## Worked example: change in volume per atom, substitution energy and distance to the site's neighbours of point defects in crystals that contain tungsten

In this exercise we work with 12 point defects in crystals that contain tungsten, whose change in volume per atom, substitution energy and distance to the site's neighbours were computed at the PBE+D3(BJ) level in VASP.

| crystal | crystal structure | defect | change in volume (%) | substitution energy (eV) | mean distance to neighbours (Å) |
|---|---|---|---|---|---|
| WMoS4 | P-6m2 | Nb-doped, +2% biaxial strain in the (0001) plane, cell of 24 atoms | -0.807 | -0.676 | 2.44 |
| W3MoTe4Se4 | Pmm2 | As-doped, cell of 24 atoms | -2.240 | 0.667 | 2.54 |
| WSnSeS3 | P3m1 | P-doped, cell of 24 atoms | -1.613 | 1.095 | 2.45 |
| TaWSeS3 | P3m1 | P-doped, cell of 24 atoms | -0.782 | 1.336 | 2.43 |
| NbWSe4 | Pmma | As-doped, cell of 24 atoms | -0.577 | 1.494 | 2.56 |
| W3MoSe4S4 | P3m1 | As-doped, cell of 36 atoms | -0.104 | 1.984 | 2.54 |
| W4Se7S | P3m1 | Fe-doped, cell of 36 atoms | -0.562 | 2.090 | 2.44 |
| NbW2MoS8 | P-6m2 | As-doped, cell of 36 atoms | 0.046 | 2.155 | 2.55 |
| WMoTeSe3 | P3m1 | Bi-doped, cell of 36 atoms | 1.056 | 2.253 | 2.88 |
| WMoSe3S | P3m1 | Sb-doped, cell of 36 atoms | 2.598 | 4.409 | 2.67 |
| TaWSe2S2 | P3m1 | Bi-doped, cell of 36 atoms | 2.584 | 4.559 | 2.78 |
| WMo2S6 | Cm | Bi-doped, cell of 27 atoms | 5.054 | 5.881 | 2.66 |

Next, set change in volume per atom against substitution energy. On the whole, the crystals with a larger change in volume per atom are those with a higher substitution energy. Nb-doped WMoS4 runs against this trend. Its change in volume per atom is larger than that of As-doped W3MoTe4Se4 (-0.807 % against -2.240 %), yet its substitution energy is lower (-0.676 eV against 0.667 eV).

Defect energies are given for neutral defects, with atoms exchanged with the pure elements.